Using VASP and PBEsol, we calculated the maximum atomic spin moment and distance to the site's neighbours of 9 point defects in crystals that contain iron, and the table that follows lists them for each crystal.

| crystal | crystal structure | defect | max. spin moment of an atom (μB) | mean distance to neighbours (Å) |
|---|---|---|---|---|
| La2AlFeO6 | R-3 | Si-doped, cell of 40 atoms | 3.83 | 1.8052 |
| CdFe2O4 | I4_1/amd | Al-doped, cell of 28 atoms | 3.73 | 1.9301 |
| TaFePb2O6 | Fm-3m | Zr-doped, cell of 40 atoms | 3.89 | 2.0491 |
| Fe3Co | Pmma | 25% Ni | 2.64 | 2.4341 |
| ScFe2 | P6_3/mmc | 4.17% Cu | 1.51 | 2.4756 |
| MnFeCo3Ni3 | P4mm | 16.7% Ir | 2.67 | 2.5131 |
| FeHSe2 | Pnnm | 12.5% Mg, +0.8% biaxial strain in the (001) plane | 0.86 | 2.5486 |
| FeSi | P2_13 | As-doped, cell of 32 atoms | 0.09 | 2.5654 |
| Fe2Co6NiSi3 | P-3m1 | 11.1% Ge | 2.73 | 2.5821 |

- As for the distance to the site's neighbours, the two ends of the range are marked by Fe2Co6NiSi3 with 11.1% Ge with 2.5821 Å and by Si-doped La2AlFeO6 with 1.8052 Å.
- Crystals with a larger maximum atomic spin moment tend to have a smaller distance to the site's neighbours.
- Not every pair follows the trend. Compare Fe2Co6NiSi3 with 11.1% Ge and ScFe2 with 4.17% Cu: the maximum atomic spin moment is 2.73 μB for Fe2Co6NiSi3 with 11.1% Ge and 1.51 μB for ScFe2 with 4.17% Cu, while the distance to the site's neighbours is 2.5821 Å and 2.4756 Å, so here the distance to the site's neighbours is larger for the crystal whose maximum atomic spin moment is larger.
- Averaged over the 3 crystals that contain oxygen, the distance to the site's neighbours comes to 1.9281 Å, compared with 2.5198 Å for the rest of the table.